Values of minimum direct gaps in crystals that contain selenium

This table covers 12 crystals that contain selenium. Their minimum direct gaps were obtained from calculations with SCAN in GPAW 26.7.0. A relaxation with r2SCAN+D3(BJ) preceded these calculations and supplied the crystal structures. The mean atomic mass is determined by the formula and is independent of the calculations.

| crystal | mean atomic mass (u) | minimum direct gap (eV) |
|---|---|---|
| Ga2In2SeS3 (Cm) | 68.03 | 1.316 |
| Ga4Se3S (P3m1) | 68.48 | 1.366 |
| GeSnSe2S2 (Pm) | 68.90 | 0.662 |
| GaSe (P6_3mc) | 74.35 | 1.370 |
| Ga3InSe4 (P3m1) | 79.98 | 1.038 |
| In2SeS (Cm) | 85.17 | 1.698 |
| GaIn3Se4 (Pm) | 91.26 | 0.713 |
| W4Se3S5 (Pm) | 94.38 | 1.463 |
| Ga2In6Te3Se5 (Pm) | 100.38 | 0.465 |
| Hf3Se5S (R3) | 106.93 | 1.540 |
| W4Se7S (Cm) | 110.02 | 1.534 |
| WMoTe2Se2 (P-6m2) | 115.49 | 0.685 |

The minimum direct gap ranges from 0.465 eV for Ga2In6Te3Se5 to 1.698 eV for In2SeS. The mean atomic mass does not follow the minimum direct gap in any evident manner here. Averaged over the 7 crystals that contain sulfur, the minimum direct gap is 1.368 eV, compared with 0.854 eV for the remaining entries.